Calculated longitudinal speed of sound, transverse speed of sound, Grüneisen parameter and Poisson's ratio of crystals that contain boron

Listed below are 14 crystals that contain boron with their longitudinal speed of sound, transverse speed of sound, Grüneisen parameter and Poisson's ratio, as obtained from PBEsol calculations in Quantum ESPRESSO 7.5.

| crystal | structure | longitudinal speed of sound (km/s) | transverse speed of sound (km/s) | Grüneisen parameter at 300 K | Poisson's ratio |
|---|---|---|---|---|---|
| BPSe4 | I-4 | 3.59 | 2.14 | 0.54 | 0.226 |
| AlB2P3 | Imm2 | 9.60 | 5.80 | 0.60 | 0.213 |
| In3BAs4 | P-43m | 4.42 | 2.39 | 0.71 | 0.293 |
| BNO4 | I-4 | 9.10 | 5.68 | 0.79 | 0.181 |
| AlBAsN | R3m | 8.27 | 4.94 | 0.81 | 0.222 |
| B4As3N | P-43m | 8.47 | 5.38 | 0.97 | 0.161 |
| RuB2 | Fddd | 8.65 | 5.03 | 1.27 | 0.244 |
| MgTi3B8 | P6/mmm | 11.55 | 7.57 | 1.28 | 0.123 |
| ScHfB4 | Pmmm | 8.49 | 5.57 | 1.30 | 0.123 |
| YZrB4 | Pmmm | 9.16 | 5.95 | 1.30 | 0.135 |
| ZrHf2B6 | R-3m | 7.85 | 5.09 | 1.35 | 0.137 |
| Zr2NbB6 | R-3m | 9.48 | 6.03 | 1.43 | 0.159 |
| TiNb2B6 | R-3m | 9.95 | 6.25 | 1.49 | 0.174 |
| ZrV2B6 | R-3m | 10.13 | 6.36 | 1.52 | 0.175 |

Of all entries, MgTi3B8 has the highest longitudinal speed of sound, 11.55 km/s, and BPSe4 the lowest longitudinal speed of sound, 3.59 km/s. The table shows a tendency for the longitudinal speed of sound to be higher in crystals whose transverse speed of sound is higher. Against the trend, B4As3N, although its transverse speed of sound (5.38 km/s) is higher than that of RuB2 (5.03 km/s), has a longitudinal speed of sound of 8.47 km/s, which is lower than the 8.65 km/s of RuB2.